All values in this table were calculated with PBE, using the unnamed plane-wave code. It covers the maximum gap near the Fermi level, change in volume per atom, substitution energy and distance to the site's neighbours of 6 antimony-doped crystals that contain nitrogen.

| crystal | crystal structure | defect | max. gap near the Fermi level (eV) | change in volume (%) | substitution energy (eV) | mean distance to neighbours (Å) |
|---|---|---|---|---|---|---|
| Zn2GeSnN4 | Pc | Sb-doped, cell of 32 atoms | 0.5 | 2.925 | 2.42 | 2.04 |
| SiGe2Sn3N8 | Pm | Sb-doped, cell of 42 atoms | 0.6 | 0.889 | 1.58 | 2.05 |
| GaN | wurtzite | Sb-doped, +0.75% biaxial strain in the (0001) plane, cell of 36 atoms | 1.0 | 2.006 | 4.19 | 2.24 |
| SiGeSnN4 | P2_1/m | Sb-doped, cell of 28 atoms | 1.1 | 1.152 | 1.92 | 2.07 |
| Si3Ge3N8 | Cc | Sb-doped, cell of 28 atoms | 1.2 | 3.498 | 3.32 | 2.07 |
| ZrSi2Ge2SnN8 | Pm | Sb-doped, cell of 42 atoms | 1.4 | 1.783 | 2.71 | 2.10 |

Of all entries, Sb-doped Si3Ge3N8 had the largest change in volume per atom (3.498 %) and Sb-doped SiGe2Sn3N8 the smallest (0.889 %). As a rule, where the change in volume per atom was larger, the substitution energy was higher too. The trend did not hold for Sb-doped Zn2GeSnN4 compared with Sb-doped GaN. Although Sb-doped Zn2GeSnN4 had the larger change in volume per atom (2.925 % versus 2.006 %), its substitution energy (2.42 eV) was lower than that of Sb-doped GaN (4.19 eV).